Calculated electron affinity and minimum direct gap of films with (110) faces

For 9 films with (110) faces, the table reports the electron affinity and minimum direct gap. All entries come from PBE calculations that we run in Quantum ESPRESSO.

<table>
<tr><th>crystal</th><th>crystal structure</th><th>film</th><th>electron affinity (eV)</th><th>minimum direct gap (eV)</th></tr>
<tr><td>KCl(110)</td><td>rock salt</td><td>9.0 Å</td><td>1.50</td><td>4.333</td></tr>
<tr><td>BaO(110)</td><td>rock salt</td><td>6.0 Å</td><td>1.64</td><td>0.852</td></tr>
<tr><td>MgO(110)</td><td>rock salt</td><td>6.0 Å</td><td>2.77</td><td>1.962</td></tr>
<tr><td>HfSiO4(110)</td><td>F-43m</td><td>5.8 Å</td><td>3.12</td><td>4.569</td></tr>
<tr><td>ZnS(110)</td><td>zinc blende</td><td>3.9 Å</td><td>3.33</td><td>2.827</td></tr>
<tr><td>SiS2(110)</td><td>–</td><td>10 Å, S at the surface</td><td>4.32</td><td>2.472</td></tr>
<tr><td>InAs(110)</td><td>–</td><td>13 Å, As at the surface</td><td>4.37</td><td>0.480</td></tr>
<tr><td>Ga2SbP(110)</td><td>–</td><td>9 Å, P at the surface</td><td>4.55</td><td>0.478</td></tr>
<tr><td>B2SbP(110)</td><td>–</td><td>8 Å, P at the surface</td><td>4.74</td><td>0.369</td></tr>
</table>

A larger electron affinity mostly goes with a smaller minimum direct gap in this set. ZnS(110) and BaO(110) illustrate a departure: the electron affinity is 3.33 eV for ZnS(110) and 1.64 eV for BaO(110), but the minimum direct gap of ZnS(110) (2.827 eV) is larger than that of BaO(110) (0.852 eV). The 3 crystals that contain oxygen have a mean electron affinity of 2.51 eV, and the remaining ones a mean electron affinity of 3.80 eV.